Listed: elastic constant C11 and density of 9 crystals of two elements, computed with SevenNet-0 in SevenNet. Mean atomic masses are taken from the formulas, not from the calculations.

```
crystal,structure,C11 (GPa),mean atomic mass (u),density (g/cm³)
TaC,rock salt,619,96,14.2
ScSb,rock salt,100,83,5.4
FeRh,CsCl type,197,79,9.6
NbZn3,Cu3Au type,177,72,7.8
Co2Mo,cubic Laves,330,71,9.7
V2Mo,P6_3/mmc,242,66,7.7
V3Cu2,I4/mmm,270,56,7.2
SiGe,P3m1,111,50,3.8
AlCu,CsCl type,56,45,5.6
```

At 619 GPa, the elastic constant C11 of TaC is the highest in the table. The lowest is that of AlCu, at 56 GPa. A tendency is seen: as the density rises, the elastic constant C11 mostly rises with it. The trend is not followed by FeRh and V3Cu2. The density of FeRh is higher (9.6 g/cm³, against 7.2 g/cm³ for V3Cu2), while the elastic constant C11 of FeRh, at 197 GPa, is lower than the 270 GPa of V3Cu2. One more exception concerns AlCu and SiGe. The density is higher for AlCu (5.6 g/cm³) than for SiGe (3.8 g/cm³), while the elastic constant C11 of AlCu (56 GPa) is lower than that of SiGe (111 GPa).